# Calculated lattice parameter a and elastic constant C44 of crystals of space group P-4m2 that contain phosphorus

In the table, calculated values of the lattice parameter a and elastic constant C44 are given for 15 crystals of space group P-4m2 that contain phosphorus. The calculations were performed with the unnamed plane-wave code at the r2SCAN level.

<table>
<tr><th>crystal</th><th>a (Å)</th><th>C44 (GPa)</th></tr>
<tr><td>GaInAsP</td><td>4.078</td><td>50</td></tr>
<tr><td>Al3CuP2Te2</td><td>4.041</td><td>45</td></tr>
<tr><td>AlInP2</td><td>4.016</td><td>54</td></tr>
<tr><td>GaInP2</td><td>4.003</td><td>56</td></tr>
<tr><td>Al2AsP</td><td>3.944</td><td>62</td></tr>
<tr><td>Ga2AsP</td><td>3.930</td><td>66</td></tr>
<tr><td>Al3CuP2Se2</td><td>3.891</td><td>50</td></tr>
<tr><td>GaAlP2</td><td>3.867</td><td>69</td></tr>
<tr><td>AlGa3P4</td><td>3.863</td><td>71</td></tr>
<tr><td>Al3CuP2S2</td><td>3.808</td><td>55</td></tr>
<tr><td>InBP2</td><td>3.583</td><td>73</td></tr>
<tr><td>AlBP2</td><td>3.490</td><td>96</td></tr>
<tr><td>GaBP2</td><td>3.490</td><td>107</td></tr>
<tr><td>Al2PN</td><td>3.480</td><td>97</td></tr>
<tr><td>B2PN</td><td>2.902</td><td>251</td></tr>
</table>

The largest lattice parameter a in the table is found for GaInAsP (4.078 Å), and the smallest for B2PN (2.902 Å). A larger lattice parameter a is, in most cases, accompanied by a lower elastic constant C44.

Not every pair fits. For GaInP2 the lattice parameter a is 4.003 Å and the elastic constant C44 is 56 GPa. For Al3CuP2Se2 they are 3.891 Å and 50 GPa. The elastic constant C44 of GaInP2 is higher, although its lattice parameter a is larger. A further exception is observed for Ga2AsP and Al3CuP2S2: the lattice parameter a of Ga2AsP is larger (3.930 Å against 3.808 Å), but its elastic constant C44 is higher than that of Al3CuP2S2 (66 GPa against 55 GPa).